# Crystals that contain oxygen and their minimum direct gaps

Listed here are 10 crystals that contain oxygen with their minimum direct gaps, calculated with PBEsol in GPAW. Structural relaxation had been done with HSE06 before these calculations. The mean atomic mass is not a calculated result. It follows from the formula.

| crystal | mean atomic mass (u) | minimum direct gap (eV) |
|---|---|---|
| BiFeO3 (R3c) | 63 | 0.853 |
| SrTa2O6 (P-31m) | 61 | 4.300 |
| HfGeN2O (Cc) | 59 | 3.437 |
| YTaO4 (C2/c) | 56 | 4.086 |
| HfGeO4 (I4_1/a) | 53 | 4.315 |
| SnO2 (I-42d) | 50 | 2.805 |
| YAsO3 (R3m) | 42 | 4.463 |
| ZnO (wurtzite) | 41 | 0.669 |
| ScVO4 (I4_1/a) | 27 | 2.426 |
| TiO2 (I4_1/amd) | 27 | 2.313 |

Across the table, the minimum direct gap does not predict the mean atomic mass in any clear way. The largest minimum direct gap in the table is that of YAsO3, 4.463 eV. The smallest is that of ZnO, 0.669 eV.